The table below lists the Fermi velocity and Poisson's ratio of 8 crystals that contain silicon, all calculated with LDA in CP2K 2026.2.

```
crystal  structure  mean Fermi velocity (×10⁵ m/s)  Poisson's ratio
NiSi2     fluorite                           6.596             0.35
SiGe     rock salt                          14.085             0.34
Si3C          R-3m                           6.953             0.33
ZrSi     rock salt                           4.634             0.32
Si2GeC       P-4m2                           4.952             0.29
SiSn          R-3m                           4.494             0.29
Si3Sn         R-3m                           7.811             0.24
Si3Ge         R-3m                           8.215             0.22
```

No clear connection between the Fermi velocity and the Poisson's ratio was found in this set. The highest Fermi velocity in the table was found for SiGe (14.085 ×10⁵ m/s), the lowest Fermi velocity for SiSn (4.494 ×10⁵ m/s).